Crystals that contain aluminium and their density of states at the Fermi level and density of states near the Fermi level

For 6 crystals that contain aluminium, this entry gives density of states at the Fermi level and density of states near the Fermi level as obtained from PBE calculations in SIESTA 5.4.2. Being fixed by the formula, the mean atomic mass is listed for reference and was not calculated.

```json
[
  {"crystal": "AlGaAsN", "structure": "P3m1", "DOS at the Fermi level (states/eV per atom)": 0.2, "mean atomic mass (u)": 46.4, "DOS within 0.2 eV of the Fermi level (states/eV per atom)": 0.132},
  {"crystal": "Y2TiAlO6", "structure": "P4/mmm", "DOS at the Fermi level (states/eV per atom)": 0.3, "mean atomic mass (u)": 34.9, "DOS within 0.2 eV of the Fermi level (states/eV per atom)": 0.311},
  {"crystal": "Al2NiRu", "structure": "P4/mmm", "DOS at the Fermi level (states/eV per atom)": 0.4, "mean atomic mass (u)": 53.4, "DOS within 0.2 eV of the Fermi level (states/eV per atom)": 0.357},
  {"crystal": "Al4Ni3", "structure": "C2/m", "DOS at the Fermi level (states/eV per atom)": 0.5, "mean atomic mass (u)": 40.6, "DOS within 0.2 eV of the Fermi level (states/eV per atom)": 0.515},
  {"crystal": "AlNiCu", "structure": "P3m1", "DOS at the Fermi level (states/eV per atom)": 0.5, "mean atomic mass (u)": 49.7, "DOS within 0.2 eV of the Fermi level (states/eV per atom)": 0.569},
  {"crystal": "Al4Co3", "structure": "C2/m", "DOS at the Fermi level (states/eV per atom)": 0.9, "mean atomic mass (u)": 40.7, "DOS within 0.2 eV of the Fermi level (states/eV per atom)": 0.943}
]
```

In this set the density of states at the Fermi level is highest for Al4Co3 (0.9 states/eV per atom) and lowest for AlGaAsN (0.2 states/eV per atom). The density of states near the Fermi level and the density of states at the Fermi level mostly rise together in this table.